We ran rSCAN calculations in VASP on 12 crystals of two elements, and what you see in the table are the resulting density and mean nearest-neighbour distance. Keep in mind that the mean atomic mass comes from the formula, not from the calculations.

```
crystal	density (g/cm³)	mean atomic mass (u)	mean nearest-neighbour distance (Å)
LaIn6 (P4/nbm)	7.171	118.3	2.9448
YPt3 (Cu3Au type)	16.266	168.5	2.8978
ScGa3 (Cu3Au type)	6.259	63.5	2.8779
ScRh (CsCl type)	7.401	73.9	2.7814
Nb3Sb (Pm-3n)	8.951	100.1	2.7264
Fe2Sb (P4/nmm)	8.089	77.8	2.6446
Ta5Si3 (I4/mcm)	12.976	123.6	2.5589
LaN (wurtzite)	5.824	76.5	2.4403
SiGe7 (Cm)	4.932	67.1	2.4328
SiGe (P-3m1)	3.905	50.4	2.3990
ZnO (wurtzite)	5.706	40.7	1.9724
AlN (zinc blende)	3.282	20.5	1.8885
```

Now compare density with mean atomic mass: crystals with a higher density mostly have a higher mean atomic mass too. Not every crystal fits, though. Fe2Sb has a density of 8.089 g/cm³ against 7.171 g/cm³ for LaIn6, but its mean atomic mass, at 77.8 u, is lower than the 118.3 u of LaIn6. Although the atoms of LaIn6 are heavier, it is the less dense of the two. The reason is that they take up more room: 27.38 Å³ per atom against 15.98 Å³ for Fe2Sb, and density is mean atomic mass divided by volume per atom. Among these crystals, YPt3 has the highest density, 16.266 g/cm³, while AlN has the lowest, 3.282 g/cm³.